We calculated the effective electron mass, minimum direct gap and effective hole mass of 10 crystals that contain aluminium with r2SCAN+D3(BJ), using GPAW 26.7.0. The table collects the results. Before these calculations, the structures had been relaxed with r2SCAN. Mean atomic mass is given for reference. It is determined by the formula, not computed.

| crystal | structure | mean atomic mass (u) | electron mass (mₑ) | minimum direct gap (eV) | hole mass (mₑ) |
|---|---|---|---|---|---|
| Al3As2P | P3m1 | 43.63 | 0.32 | 2.7 | 0.3 |
| AlGaIn2P4 | Cm | 56.28 | 0.15 | 1.7 | 0.2 |
| AlGaIn2As4 | Cm | 78.25 | 0.05 | 0.7 | 0.1 |
| Zn2Al3InO8 | R-3m | 32.47 | 0.33 | 3.6 | 1.8 |
| AlAuSe2 | I-42d | 95.47 | 0.10 | 0.6 | 0.3 |
| AlGa2In3P6 | Cm | 58.06 | 0.14 | 1.4 | 0.2 |
| AlGaIn2Sb4 | Cm | 101.67 | 0.03 | 0.4 | 0.1 |
| AlGa5N6 | R3 | 38.30 | 0.21 | 2.9 | 0.5 |
| AlGaIn2N4 | Cm | 47.80 | 0.14 | 1.1 | 0.3 |
| ZnAlAsS | R3m | 49.84 | 0.20 | 1.8 | 0.3 |

The effective electron mass ranges from 0.03 mₑ for AlGaIn2Sb4 up to 0.33 mₑ for Zn2Al3InO8. Crystals with a larger minimum direct gap mostly have a larger effective electron mass too. Compare AlGaIn2As4 and AlAuSe2. The minimum direct gap of AlGaIn2As4 is larger, 0.7 eV against 0.6 eV, but its effective electron mass is smaller: 0.05 mₑ against 0.10 mₑ. If we group by whether the crystals contain gallium, the 6 that do average 0.12 mₑ in effective electron mass, and the others 0.24 mₑ.